Data set of films with (10-10) faces with minimum direct gap and electron affinity

The data set covers 9 films with (10-10) faces. For each of them it gives the minimum direct gap and electron affinity, calculated with PBE+D3(BJ) using VASP. These calculations start from structures that had already been relaxed with PBEsol.

```
crystal,crystal structure,film,minimum direct gap (eV),electron affinity (eV)
InAs(10-10),wurtzite,14.9 Å,0.4,4.376
AlInO3(10-10),P6_3/mmc,11.3 Å,1.5,4.212
GaAs(10-10),wurtzite,13.9 Å,0.8,4.015
AlP(10-10),wurtzite,6.7 Å,2.1,3.940
ZnSe(10-10),wurtzite,13.8 Å,1.7,3.926
CdPbS2(10-10),R-3m,3.5 Å,0.9,3.660
AlN(10-10),wurtzite,8.1 Å,2.7,3.051
CaMgO2(10-10),R-3m,5.5 Å,2.2,2.295
SiC(10-10),P6_3mc,"8.0 Å, H-capped",2.8,2.280
```

The largest electron affinity in the table belongs to InAs(10-10), at 4.376 eV, and the smallest to SiC(10-10), at 2.280 eV. Crystals with a larger electron affinity mostly have a smaller minimum direct gap, though not every pair follows this. Against this tendency, AlP(10-10) has a larger electron affinity than CdPbS2(10-10) (3.940 eV against 3.660 eV) but a larger minimum direct gap (2.1 eV against 0.9 eV). For GaAs(10-10) the electron affinity is 4.015 eV, for AlP(10-10) it is 3.940 eV, almost the same. The minimum direct gap differs clearly, with 0.8 eV for GaAs(10-10) and 2.1 eV for AlP(10-10).